The table below lists the densities of states near the Fermi level of 20 crystals of two elements, calculated with r2SCAN in GPAW. Structural relaxation was done separately, with LDA, prior to the calculations reported here. No calculation lies behind the mean atomic mass, which is determined by the composition given in the formula.

| crystal | structure | mean atomic mass (u) | DOS within 0.2 eV of the Fermi level (states/eV per atom) |
|---|---|---|---|
| NbRe5 | Cmmm | 170.66 | 0.834 |
| HgSb3 | Cu3Au type | 141.47 | 0.642 |
| Ag3Au | Cmmm | 130.15 | 0.261 |
| Hf2Si | I4/mcm | 128.35 | 0.347 |
| WMo4 | I4/m | 113.53 | 0.521 |
| HfGe2 | Cmcm | 107.92 | 0.245 |
| SrPd5 | P6/mmm | 103.29 | 0.814 |
| WC | P6_3mc | 97.93 | 0.416 |
| HfN | NiAs type | 96.25 | 0.235 |
| NbMo5 | Cmmm | 95.44 | 0.494 |
| Ge7Sn | R3 | 78.39 | 0.188 |
| TiMo | Cmme | 71.91 | 1.257 |
| SiGe7 | R3 | 67.06 | 0.112 |
| Ge7C | R3 | 65.05 | 0.168 |
| AlRu | P2_13 | 64.03 | 0.701 |
| MoN | NiAs type | 54.98 | 0.787 |
| GaSi | NiAs type | 48.90 | 0.392 |
| AlCo | CsCl type | 42.96 | 0.329 |
| Al5Co2 | C2/m | 36.11 | 0.378 |
| Al3Co | Cu3Au type | 34.97 | 0.319 |

Whatever the density of states near the Fermi level, the mean atomic mass varies without any evident dependence on it in this set. The highest density of states near the Fermi level in the set belongs to TiMo (1.257 states/eV per atom), and the lowest belongs to SiGe7 (0.112 states/eV per atom). Taking only the 4 crystals that contain germanium, the density of states near the Fermi level averages 0.178 states/eV per atom, whereas the others average 0.545 states/eV per atom.